This table lists 7 films with (100) faces that contain lead with their work function and density of states near the Fermi level. All values were calculated with r2SCAN in the unnamed code. These calculations start from structures that had already been relaxed with PBE.

```
crystal,crystal structure,film,work function (eV),DOS within 0.2 eV of the Fermi level (states/eV per atom)
SrNb2PbO6(100),I-42m,11.5 Å,3.11,0.302
NiPb3P4(100),I-42m,11.9 Å,4.33,0.348
Sr4PdPb(100),Pmn2_1,10.7 Å,2.58,0.596
Mn4Al2PbSb(100),–,"10 Å, Pb at the surface",4.20,0.604
ZnCu2PbS4(100),I-4,13.9 Å,5.59,0.634
GePb2(100),I-4m2,4.7 Å,3.96,0.661
Ru4Si2GePb(100),–,"10 Å, Pb at the surface",4.11,0.750
```

In this table, work function and density of states near the Fermi level show no clear relation. At the top end of the work function range stands ZnCu2PbS4(100) with 5.59 eV. The bottom end is Sr4PdPb(100) with 2.58 eV.